Computed values of degree of spin polarisation near the Fermi level and mean nearest-neighbour distance for crystals that contain phosphorus

Listed below are the degree of spin polarisation near the Fermi level and mean nearest-neighbour distance of 12 crystals that contain phosphorus. None of the values is taken from experiment: each was calculated with PBE, with VASP used for the runs.

| crystal | structure | degree of spin polarisation (%) | mean nearest-neighbour distance (Å) |
|---|---|---|---|
| MnNiP2 | P-3m1 | 2.5 | 2.322 |
| TaMnP | P4/nmm | 4.5 | 2.424 |
| Cr2SbP | P-6m2 | 15.5 | 2.495 |
| CrBiPO | P4/nmm | 20.7 | 2.342 |
| MnAgP | P-62m | 29.3 | 2.548 |
| Fe2GeP | P-6m2 | 37.3 | 2.307 |
| Mn2AsP | Pmc2_1 | 51.3 | 2.303 |
| CrP | rock salt | 52.6 | 2.446 |
| MnNiPI | P3m1 | 59.6 | 2.473 |
| Li2HfCoP2 | P-4m2 | 63.8 | 2.531 |
| Fe3Rh3AsP2 | Pm | 76.4 | 2.349 |
| NiSnPF | P4/mmm | 79.5 | 2.244 |

- If the crystals are sorted by mean nearest-neighbour distance, the values of degree of spin polarisation near the Fermi level show no recognisable trend.
- At one end of the range lies NiSnPF, whose degree of spin polarisation near the Fermi level of 79.5 % is the highest in the table. At the other end lies MnNiP2, with 2.5 %.
- If CrBiPO is compared with Fe3Rh3AsP2, the values of mean nearest-neighbour distance, 2.342 Å and 2.349 Å, are seen to be close, while those of degree of spin polarisation near the Fermi level, 20.7 % and 76.4 %, are not.